### On the mean nearest-neighbour distance and density of crystals that contain fluorine

For 17 crystals that contain fluorine I calculated the mean nearest-neighbour distance and density with SevenNet-0, using SevenNet, and the following table sets out the results. One column differs from the others: the mean atomic mass is given by the formula, not by the calculations.

| crystal | structure | mean nearest-neighbour distance (Å) | density (g/cm³) | mean atomic mass (u) |
|---|---|---|---|---|
| BaCdAsF | P4/nmm | 2.75 | 5.9 | 85.92 |
| BaPbF6 | R-3m | 2.20 | 5.7 | 57.31 |
| SrReF6 | R-3m | 2.07 | 5.7 | 48.48 |
| CsRbBi2F8 | P2/m | 2.43 | 5.6 | 65.69 |
| TlH2F | P4/mmm | 2.03 | 5.4 | 56.35 |
| BaCuF4 | Cmc2_1 | 2.12 | 5.1 | 46.14 |
| CsTlSnF6 | P3m1 | 2.23 | 5.0 | 63.33 |
| Sr2NF | R-3m | 2.64 | 4.5 | 52.06 |
| AlCuF4 | R-3m | 1.99 | 4.3 | 27.75 |
| BaSr3HF7 | Amm2 | 2.54 | 4.2 | 44.52 |
| MgZnNF | P3m1 | 1.96 | 3.6 | 30.67 |
| Al4N3F3 | C2 | 1.89 | 3.5 | 20.69 |
| KYF4 | R-3m | 2.32 | 3.4 | 34.00 |
| LiMgAlF6 | P-31c | 1.88 | 3.1 | 19.14 |
| SbS2F | P4_2/mmc | 2.42 | 3.0 | 51.22 |
| K2TiF6 | P-3m1 | 2.12 | 2.8 | 26.67 |
| Li2ClF | P3m1 | 2.03 | 1.8 | 17.08 |

I find the highest density for BaCdAsF, at 5.9 g/cm³, and the lowest for Li2ClF, at 1.8 g/cm³. As a rough rule, the higher the mean atomic mass, the higher the density, with some exceptions. Compare SbS2F and AlCuF4. The mean atomic mass is 51.22 u for SbS2F and 27.75 u for AlCuF4, the density 3.0 g/cm³ and 4.3 g/cm³. Here the crystal with the higher mean atomic mass has the lower density, contrary to the trend. Density is mass over volume per atom, so SbS2F can be less dense than AlCuF4 with heavier atoms only because each atom takes more room, at 28.69 Å³ against 10.75 Å³. If I average the density over the 4 crystals that contain barium, I get 5.2 g/cm³. For the rest the mean is 4.0 g/cm³. Calculations of this kind leave open whether each of these crystals can be made. A few exist only on paper.